Each row holds one of 6 crystals of four elements, with its effective hole mass and minimum direct gap as calculated by GAM in VASP.

\begin{tabular}{lrrr}
\hline
crystal & structure & hole mass (mₑ) & minimum direct gap (eV) \\
\hline
Al6Sb2AsP3 & P3m1 & 0.270 & 0.599 \\
Y3Sc2InN6 & P-3m1 & 0.629 & 1.088 \\
InGaZnO4 & R3m & 1.269 & 1.400 \\
Sc2Ga3InN6 & P-3m1 & 0.710 & 1.598 \\
Sc2Al3InN6 & P-3m1 & 0.644 & 1.880 \\
BaSnPbO4 & Cmc2\_1 & 1.536 & 2.799 \\
\hline
\end{tabular}

The table's largest effective hole mass belongs to BaSnPbO4 (1.536 mₑ), its smallest to Al6Sb2AsP3 (0.270 mₑ). Crystals with a larger minimum direct gap mostly have a larger effective hole mass as well. The tendency does not hold for Sc2Al3InN6 and InGaZnO4. Although Sc2Al3InN6 has a larger minimum direct gap (1.880 eV, against 1.400 eV for InGaZnO4), its effective hole mass of 0.644 mₑ is smaller than the 1.269 mₑ of InGaZnO4.